Using VASP at the PBEsol level, we obtained the ionisation energy, band gap and in-plane Young's modulus of 8 sheets that contain chlorine, as listed below.

<table>
<tr><th>crystal</th><th>ionisation energy (eV)</th><th>band gap (eV)</th><th>in-plane Young's modulus (N/m)</th></tr>
<tr><td>YCl3</td><td>8.344</td><td>5.1</td><td>10</td></tr>
<tr><td>ZnHgCl4</td><td>7.367</td><td>2.6</td><td>19</td></tr>
<tr><td>CuCl</td><td>5.396</td><td>1.4</td><td>22</td></tr>
<tr><td>LiClO4</td><td>7.964</td><td>6.0</td><td>24</td></tr>
<tr><td>Mg2Br3Cl</td><td>6.644</td><td>3.5</td><td>28</td></tr>
<tr><td>Mg3BrCl5</td><td>7.868</td><td>5.6</td><td>37</td></tr>
<tr><td>ZnCl2</td><td>7.726</td><td>4.6</td><td>39</td></tr>
<tr><td>NbS2Cl2</td><td>5.594</td><td>1.6</td><td>55</td></tr>
</table>

LiClO4 shows the largest band gap in the set, 6.0 eV, and CuCl the smallest, 1.4 eV. There is a clear tendency for the ionisation energy to be higher in crystals whose band gap is larger. One departure from this trend involves LiClO4 and YCl3: although the band gap of LiClO4 is larger (6.0 eV versus 5.1 eV), its ionisation energy, 7.964 eV, is lower than that of YCl3, 8.344 eV.